**Results for crystals of three elements: density, Debye temperature, shear modulus and Poisson's ratio**

All values below come from WC calculations in SIESTA 5.4.2 and give the density, Debye temperature, shear modulus and Poisson's ratio of 8 crystals of three elements.

```
crystal   structure  density (g/cm³)  elastic Debye temperature (K)  shear modulus (GPa)  Poisson's ratio
HgPb2Te3      P-3m1              8.8                            127                   12            0.386
Si2SnO6          C2              3.7                            328                   21            0.277
RbYS2          R-3m              3.7                            310                   29            0.240
Li2NbF6       P-31m              3.7                            452                   34            0.253
Al3InP4       P-43m              3.0                            438                   41            0.279
GaInN2        P-4m2              6.5                            443                   65            0.309
CaMg2N2       P-3m1              2.9                            704                   75            0.200
RuWO4          Cmmm              8.9                            526                  108            0.330
```

At the top in density stands RuWO4 with 8.9 g/cm³, at the bottom CaMg2N2 with 2.9 g/cm³. A higher density mostly goes with a higher Poisson's ratio. Not every pair follows the rule. The density of RbYS2 is higher than that of Al3InP4, 3.7 g/cm³ against 3.0 g/cm³, yet its Poisson's ratio, 0.240, is lower than that of Al3InP4, 0.279.